Each row gives outward shift of the neighbours and maximum shift of a host atom for one of 8 point defects in crystals that contain titanium. The values come from EAM calculations in LAMMPS.

```
crystal	crystal structure	defect	mean outward shift of neighbours (Å)	max. shift of a host atom (Å)
TiTaAl6	P4/mmm	Ti vacancy, cell of 31 atoms	-0.067	0.1
TiTaMo4	Amm2	Mo-on-Ta antisite, cell of 36 atoms	-0.009	0.0
TiMo6	C2/m	Mo vacancy (next to 8 Mo), cell of 27 atoms	-0.055	0.1
TiAl2	I4_1/amd	Ti-on-Al antisite (next to 8 Al and 4 Ti), cell of 24 atoms	0.008	0.0
TiMo8	I4/mmm	Ti-on-Mo antisite (next to 6 Mo and 2 Ti), cell of 27 atoms	0.006	0.0
TiAl	P4/mmm	Ti vacancy, cell of 31 atoms	-0.020	0.1
Ti2Al5	R-3m	Al-on-Ti antisite, cell of 28 atoms	-0.007	0.0
Ti6AgAu	Fm-3m	Ag vacancy, cell of 31 atoms	-0.044	0.0
```

The maximum shift of a host atom and the outward shift of the neighbours tend to move in opposite directions in this table. The Ti vacancy in TiAl and the Ag vacancy in Ti6AgAu go against this tendency. The Ti vacancy in TiAl has the larger maximum shift of a host atom of the two (0.1 Å against 0.0 Å). Yet its outward shift of the neighbours is larger: −0.020 Å against −0.044 Å. For the Ti-on-Al antisite in TiAl2 the outward shift of the neighbours is 0.008 Å, the largest value here. For the Ti vacancy in TiTaAl6 it is −0.067 Å, the smallest value.